UPET 0.3.1 calculations with PET-MAD-S 1.6 provided the density and mean nearest-neighbour distance of the 7 crystals of space group Imm2 in the table. The column of mean atomic mass depends only on the formula of each crystal, not on the calculations.

| crystal | density (g/cm³) | mean nearest-neighbour distance (Å) | mean atomic mass (u) |
|---|---|---|---|
| Cd2HgTe2Se | 6.32 | 2.7624 | 127 |
| AlIn2As3 | 5.04 | 2.5163 | 80 |
| Zn2CdSe3 | 5.40 | 2.4843 | 80 |
| ZrTaNbN3 | 9.97 | 2.2007 | 68 |
| Al3GaInP5 | 3.26 | 2.3903 | 42 |
| AlGa2P2N | 4.02 | 2.1663 | 40 |
| NaNO2 | 2.20 | 1.5522 | 17 |

The mean atomic mass and the density tend to increase together across the table. AlIn2As3 and ZrTaNbN3 are one exception. AlIn2As3 has the higher mean atomic mass of the two, 80 u compared with 68 u, while its density, 5.04 g/cm³, is lower than that of ZrTaNbN3, 9.97 g/cm³. Density is the ratio of mean atomic mass to volume per atom, so the larger volume per atom of AlIn2As3 (26.4 Å³, against 11.3 Å³ for ZrTaNbN3) makes it the less dense crystal in spite of its heavier atoms. The highest and lowest values of the density are those of ZrTaNbN3 (9.97 g/cm³) and NaNO2 (2.20 g/cm³).